The lattice parameter a, density and effective hole mass reported here for 8 crystals of space group I-42d are calculated values. I obtained them with PBE, as implemented in the unnamed code, and list them in the table.

<table>
<tr><th>crystal</th><th>a (Å)</th><th>density (g/cm³)</th><th>hole mass (mₑ)</th></tr>
<tr><td>Hf2GeN4</td><td>7.39</td><td>8.8</td><td>0.749</td></tr>
<tr><td>AlAgSe2</td><td>6.03</td><td>4.8</td><td>0.368</td></tr>
<tr><td>ZnSnP2</td><td>5.70</td><td>4.4</td><td>0.133</td></tr>
<tr><td>AlCuSe2</td><td>5.65</td><td>4.6</td><td>0.334</td></tr>
<tr><td>ZnGeP2</td><td>5.50</td><td>4.0</td><td>0.177</td></tr>
<tr><td>BeSnP2</td><td>5.43</td><td>3.9</td><td>0.232</td></tr>
<tr><td>ZnSiP2</td><td>5.42</td><td>3.3</td><td>0.267</td></tr>
<tr><td>GaCuS2</td><td>5.37</td><td>4.3</td><td>0.322</td></tr>
</table>

The effective hole mass and the density broadly go together in this table. A larger effective hole mass usually comes with a higher density. This does not hold for ZnSiP2 and ZnSnP2. Although ZnSiP2 has the larger effective hole mass (0.267 mₑ against 0.133 mₑ), its density (3.3 g/cm³) is lower than that of ZnSnP2 (4.4 g/cm³).

The effective hole mass decreases steadily along the series ZnSiP2 0.267 mₑ, ZnGeP2 0.177 mₑ, ZnSnP2 0.133 mₑ, in which a single element moves down its group. The calculated effective hole mass is smallest for ZnSnP2, with 0.133 mₑ, and largest for Hf2GeN4, with 0.749 mₑ. Splitting the table, the 4 crystals that contain phosphorus average 0.202 mₑ in effective hole mass, while the others average 0.443 mₑ.